Crystals of space group C2/m: calculated density and volume per atom

Calculated values of the density and volume per atom are presented for 18 crystals of space group C2/m. The calculations were carried out with LAMMPS at the rigid-ion Morse level. The mean atomic mass is not a calculated quantity but follows directly from the chemical formula.

```
crystal,mean atomic mass (u),density (g/cm³),volume per atom (Å³)
Gd2O3,72,8.14,14.787
Ge3SnO8,39,6.43,10.000
Zn2Sn3O8,47,6.38,12.312
MgZn2O3,34,6.10,9.210
TiSiSn2O8,37,5.75,10.629
Zr3SnO8,43,5.72,12.592
TiGe3O8,33,5.64,9.659
Zr3GeO8,40,5.51,11.903
Zr2SiGeO8,34,5.27,10.789
ZrSnO4,46,5.22,14.527
Zr3SiO8,36,5.12,11.625
Mg3Zn2O5,28,5.05,9.335
ZnSiO3,28,4.90,9.588
Mg2SiSn2O8,34,4.86,11.621
Si6GeSnO16,26,4.79,8.894
ZrO2,41,4.53,15.062
Mg3MnO4,24,4.03,9.870
Ca3MnO4,30,3.82,12.993
```

A higher mean atomic mass is, for the most part, accompanied by a larger volume per atom. Ge3SnO8 and Ca3MnO4 run counter to this tendency. The mean atomic mass of Ge3SnO8 (39 u) exceeds that of Ca3MnO4 (30 u), whereas the volume per atom of Ge3SnO8 (10.000 Å³) is smaller than that of Ca3MnO4 (12.993 Å³). The series Zr3SiO8 11.625 Å³, Zr3GeO8 11.903 Å³, Zr3SnO8 12.592 Å³ differs only in one element, taken from successive rows of the same group, and shows a steady increase in the volume per atom.

It should be borne in mind that such calculations cannot show whether every crystal considered here can be made, and some are purely hypothetical.